Computed electron affinity and band gap of films that contain arsenic

The electron affinity and band gap of 11 films that contain arsenic, calculated at the LDA level with SIESTA 5.4.2, are listed in the table. Prior to these calculations, all structures were relaxed with PBE.

```
crystal            crystal structure    film  electron affinity (eV)  band gap (eV)
Y4CdAs4S(11-20)                  R3m   4.5 Å                     4.1          0.838
AlAs(110)                zinc blende  18.2 Å                     4.5          0.948
AlGaAsN(11-20)                   R3m   7.1 Å                     4.2          0.780
Ga2InSbAs2(11-20)               P3m1   8.6 Å                     4.1          0.815
In5AsP4(11-20)                   R3m   4.2 Å                     3.7          1.789
Ga3SbAsP(11-20)                 P3m1   8.2 Å                     4.0          0.940
In3As2P(11-20)                  P3m1   6.5 Å                     4.6          0.570
Al2GaAs3(100)                   Imm2   8.1 Å                     4.2          1.140
Al2InSb2As(11-20)               P3m1   6.6 Å                     4.8          0.277
Al5AsP4(100)                     I-4   8.8 Å                     4.7          0.540
AlGa2As3(11-20)                 P3m1   6.1 Å                     4.9          0.341
```

With 4.9 eV, the electron affinity of AlGa2As3(11-20) is the largest in the set. The smallest electron affinity, 3.7 eV, is calculated for In5AsP4(11-20). As a general tendency, crystals whose band gap is larger have a smaller electron affinity. An exception is provided by AlAs(110) and Ga2InSbAs2(11-20): AlAs(110) has the larger band gap (0.948 eV against 0.815 eV), yet its electron affinity is larger (4.5 eV against 4.1 eV). Another deviation is observed for Al2GaAs3(100) relative to Y4CdAs4S(11-20). The band gap of Al2GaAs3(100) is larger, at 1.140 eV compared with 0.838 eV, whereas its electron affinity is larger, at 4.2 eV compared with 4.1 eV. When the crystals are divided according to whether they contain aluminium, mean electron affinities of 4.5 eV (for the 6 that do) and 4.1 eV (for the others) are obtained.